**Computed density, volume per atom, formation energy and lattice parameter c for a set of crystals of space group P-62m that contain germanium**

Listed below are 14 crystals of space group P-62m that contain germanium with their density, volume per atom, formation energy and lattice parameter c, calculated in GPAW 26.7.0 at the LDA level.

| crystal | density (g/cm³) | volume per atom (Å³) | formation energy (eV/atom) | c (Å) |
|---|---|---|---|---|
| ScAgGe | 7.2 | 17.3 | −0.67 | 3.96 |
| ScZnGe | 6.2 | 16.4 | −0.59 | 3.85 |
| Ti3Ir3Si2Ge | 11.0 | 14.3 | −0.89 | 3.83 |
| Ti3Pd3Si2Ge | 7.6 | 14.4 | −0.84 | 3.71 |
| Ti3Co3Si2Ge | 6.6 | 12.5 | −0.81 | 3.71 |
| ScFeGe | 6.7 | 14.3 | −0.67 | 3.44 |
| Pt2Ge | 17.2 | 14.9 | −0.38 | 3.44 |
| Pd2Ge | 11.0 | 14.3 | −0.58 | 3.42 |
| Mn3Pd3SiGe2 | 8.9 | 13.7 | −0.25 | 3.40 |
| ScRuGe | 7.9 | 15.4 | −0.84 | 3.40 |
| Ti6Si2Ge | 5.1 | 15.1 | −0.71 | 3.39 |
| Ta6Si2Ge | 14.1 | 15.9 | −0.37 | 3.36 |
| W6Si2Ge | 15.7 | 14.4 | 0.04 | 3.04 |
| MnPdGe | 9.4 | 13.7 | −0.18 | 2.98 |

The table shows no clear relation between the volume per atom and the lattice parameter c. Ti3Ir3Si2Ge and W6Si2Ge have nearly the same volume per atom (14.3 Å³ and 14.4 Å³) but clearly different lattice parameters c (3.83 Å and 3.04 Å).